## Calculated band gap, electron affinity and mean nearest-neighbour distance for films with (110) faces

The table below lists band gap, electron affinity and mean nearest-neighbour distance for 19 films with (110) faces, calculated with PBEsol in VASP 6.6.1.

```
crystal        crystal structure                     film  band gap (eV)  electron affinity (eV)  mean nearest-neighbour distance (Å)
RbBr(110)              CsCl type                    8.6 Å            3.6                    1.58                               3.4987
BaTe(110)                      –  10 Å, Ba at the surface            1.5                    2.59                               3.3631
KCl(110)                       –    9 Å, K at the surface            4.5                    1.40                               3.0319
NaBr(110)              rock salt                   12.5 Å            3.6                    2.33                               2.8955
SrMgSe2(110)              P4/mmm                   14.8 Å            1.0                    3.47                               2.8157
Na3BrCl2(110)             I4/mmm                    5.7 Å            4.8                    1.91                               2.7854
AgInTe2(110)               I-42d                    6.8 Å            0.8                    4.42                               2.7290
PbSnS2(110)               P4/mmm                   11.7 Å            0.9                    3.29                               2.6333
HgS(110)             zinc blende                    6.3 Å            0.9                    4.67                               2.4901
Zn3TeSe2(110)                  –  12 Å, Te at the surface            1.4                    3.70                               2.4318
GaInP2(110)                I-42d                    8.0 Å            1.2                    4.07                               2.3825
MgZnO2(110)               P4/mmm                    4.2 Å            1.2                    3.39                               2.1081
SiS2(110)                  I-42d                    9.5 Å            2.4                    4.31                               2.0842
ZrO2(110)                      –   7 Å, Zr at the surface            3.2                    2.66                               1.9954
LiInO2(110)             I4_1/amd                    6.1 Å            1.7                    3.86                               1.9466
GaAgO2(110)                I-42d                    7.2 Å            0.7                    5.41                               1.9006
Ta2O5(110)                  Cmmm                    7.4 Å            2.7                    3.96                               1.8876
TiO2(110)               I4_1/amd                    6.7 Å            2.2                    4.34                               1.8438
BN(110)              zinc blende                    6.4 Å            2.1                    4.44                               1.5064
```

There is a tendency for the electron affinity to go down as the mean nearest-neighbour distance goes up, with some exceptions. Compare AgInTe2(110) and ZrO2(110): mean nearest-neighbour distance 2.7290 Å and 1.9954 Å, electron affinity 4.42 eV and 2.66 eV. Here the crystal with the larger mean nearest-neighbour distance has the larger electron affinity, against the trend. Comparing HgS(110) with LiInO2(110) gives one more exception. The electron affinity of HgS(110) is larger than that of LiInO2(110) (4.67 eV and 3.86 eV), even though HgS(110) has the larger mean nearest-neighbour distance (2.4901 Å and 1.9466 Å). The largest electron affinity in the table belongs to GaAgO2(110) (5.41 eV), the smallest to KCl(110) (1.40 eV).